We now look at 8 crystals of the NiAs type that contain antimony. Their lattice parameter c, density of states near the Fermi level and mean nearest-neighbour distance, as given below, come from PBEsol calculations carried out in GPAW 26.7.0. Unlike the other columns, the mean atomic mass needs no calculation of the crystal. The formula fixes it.

```
crystal  c (Å)  DOS within 0.2 eV of the Fermi level (states/eV per atom)  mean nearest-neighbour distance (Å)  mean atomic mass (u)
TiSb     6.208                                                      0.900                                2.769                 84.81
FeSb     4.954                                                      0.885                                2.536                 88.80
NiSb     5.072                                                      0.501                                2.562                 90.23
CoSb     5.117                                                      0.636                                2.551                 90.35
PdSb     5.580                                                      0.469                                2.738                114.09
AgSb     5.521                                                      0.424                                2.820                114.81
PtSb     5.466                                                      0.455                                2.750                158.42
BiSb     7.729                                                      0.447                                3.163                165.37
```

Crystals with a higher density of states near the Fermi level mostly have a lower mean atomic mass, although this is a tendency rather than a strict rule. An exception appears with CoSb and NiSb. The mean atomic mass of CoSb is higher (90.35 u, against 90.23 u for NiSb), even though CoSb has the higher density of states near the Fermi level (0.636 states/eV per atom, against 0.501 states/eV per atom). TiSb has the highest density of states near the Fermi level of the table, 0.900 states/eV per atom. At the other end is AgSb, with 0.424 states/eV per atom.